### Distance to the site's neighbours and change in volume per atom of point defects in crystals that contain molybdenum

The following distance to the site's neighbours and change in volume per atom values were obtained from unnamed-code calculations with rVV10. The set comprised 7 point defects in crystals that contain molybdenum.

\begin{tabular}{lrrrr}
\hline
crystal & crystal structure & defect & mean distance to neighbours (Å) & change in volume (\%) \\
\hline
Mo2Te3Se & P3m1 & 16.7\% Sb & 2.8426 & -1.6 \\
WMoTe2S2 & P3m1 & In-doped, cell of 24 atoms & 2.7978 & 3.0 \\
WMoSe2S2 & P3m1 & Br-doped, cell of 36 atoms & 2.7071 & 1.0 \\
MoTe2 & P6\_3/mmc & 25\% Se & 2.6016 & -5.3 \\
WMoTe4 & P-3m1 & 12.5\% P & 2.4449 & -3.5 \\
WMo3O12 & Pm & 8.33\% P & 2.2767 & 10.0 \\
MoO3 & P2\_1/m & 4.17\% F & 2.0687 & 0.0 \\
\hline
\end{tabular}

Of all entries, Mo2Te3Se with 16.7% Sb had the largest distance to the site's neighbours (2.8426 Å) and MoO3 with 4.17% F the smallest (2.0687 Å). Sorting the entries by change in volume per atom did not bring any order into the distance to the site's neighbours. Averaged over the 4 crystals that contain tellurium, the distance to the site's neighbours was 2.6717 Å. For the rest it was 2.3508 Å.